## Table: elastic constant C33 and formation energy for crystals of two elements

What follows are 11 crystals of two elements with their elastic constant C33 and formation energy. Every value comes from our own PET-OMAD-S calculations in UPET.

| crystal | structure | C33 (GPa) | formation energy (eV/atom) |
|---|---|---|---|
| SrPb2 | CdI2 type | 44 | -0.39 |
| BaIn2 | P4/nmm | 46 | -0.47 |
| Si3Sb4 | P6_3/m | 52 | 0.39 |
| SrSi2 | CdI2 type | 59 | -0.42 |
| Zn2Cd | P6/mmm | 66 | 0.09 |
| InP | wurtzite | 119 | -0.20 |
| Si3Ge11 | R3m | 140 | 0.01 |
| Al3Cu | P-3m1 | 140 | -0.03 |
| Ag3As | P6_3/mmc | 159 | 0.14 |
| NbP | I4_1md | 237 | -1.10 |
| TaP | I4_1md | 272 | -1.03 |

We see no clear connection between the elastic constant C33 and the formation energy in these crystals. Split the table in two: the 3 crystals that contain phosphorus average -0.78 eV/atom in formation energy, and the rest average -0.08 eV/atom. The formation energy ranges from -1.10 eV/atom for NbP up to 0.39 eV/atom for Si3Sb4.